A table of crystals of space group I-4m2 with their volume per atom and c-axis lattice thermal conductivity at 300 K

The table covers 7 crystals of space group I-4m2. Its columns give the volume per atom and c-axis lattice thermal conductivity at 300 K, computed with PET-MAD-S 1.6 in UPET 0.3.1. Mean atomic mass comes from the chemical formula alone. No calculation was needed for it.

```json
[
  {"crystal": "MgCd2S3", "mean atomic mass (u)": 57.6, "volume per atom (Å³)": 24.42, "c-axis lattice thermal conductivity at 300 K (W/(m K))": 7.16},
  {"crystal": "Zn3SeS2", "mean atomic mass (u)": 56.5, "volume per atom (Å³)": 20.60, "c-axis lattice thermal conductivity at 300 K (W/(m K))": 15.45},
  {"crystal": "GaIn2AsP2", "mean atomic mass (u)": 72.7, "volume per atom (Å³)": 24.63, "c-axis lattice thermal conductivity at 300 K (W/(m K))": 15.86},
  {"crystal": "Al2GaSb2As", "mean atomic mass (u)": 73.7, "volume per atom (Å³)": 27.01, "c-axis lattice thermal conductivity at 300 K (W/(m K))": 21.07},
  {"crystal": "Al3Sb2As", "mean atomic mass (u)": 66.6, "volume per atom (Å³)": 27.24, "c-axis lattice thermal conductivity at 300 K (W/(m K))": 28.29},
  {"crystal": "Ga3AsP2", "mean atomic mass (u)": 57.7, "volume per atom (Å³)": 21.06, "c-axis lattice thermal conductivity at 300 K (W/(m K))": 29.38},
  {"crystal": "Si2Ge", "mean atomic mass (u)": 42.9, "volume per atom (Å³)": 20.97, "c-axis lattice thermal conductivity at 300 K (W/(m K))": 61.49}
]
```

On the whole, a crystal with a larger volume per atom also has a higher mean atomic mass. This is a tendency, not a law. MgCd2S3 is an exception. Its volume per atom is larger than that of Ga3AsP2 (24.42 Å³ against 21.06 Å³). Yet its mean atomic mass is lower: 57.6 u against 57.7 u.